## The band gaps of crystals that contain oxygen

Using FLEUR at the PBEsol level, we obtain the band gaps for 10 crystals that contain oxygen. The table below summarizes them. We take the crystal structures from relaxations carried out beforehand with r2SCAN. Unlike the other columns, the mean atomic mass requires no calculation, since the formula determines it.

```
crystal,band gap (eV),mean atomic mass (u)
WO3 (P4/ncc),1.15,57.96
Ti2SiGeO8 (Immm),1.14,27.04
In2O3 (Ia-3),1.01,55.53
Cs2O (Pnnm),0.93,93.94
Cs2O (R-3m),0.91,93.94
IrRuO4 (P-42_1m),0.00,59.55
InAuO2 (R-3m),0.00,85.95
HfWO4 (P-42_1m),0.00,71.05
HfNbO4 (P-42_1m),0.00,55.90
BaAl2SnO6 (P4/mmm),0.00,40.60
```

The band gap hardly separates WO3 from Ti2SiGeO8 (1.15 eV against 1.14 eV), but the mean atomic mass does: 57.96 u for WO3, 27.04 u for Ti2SiGeO8. The data reveal no systematic link between the band gap and the mean atomic mass.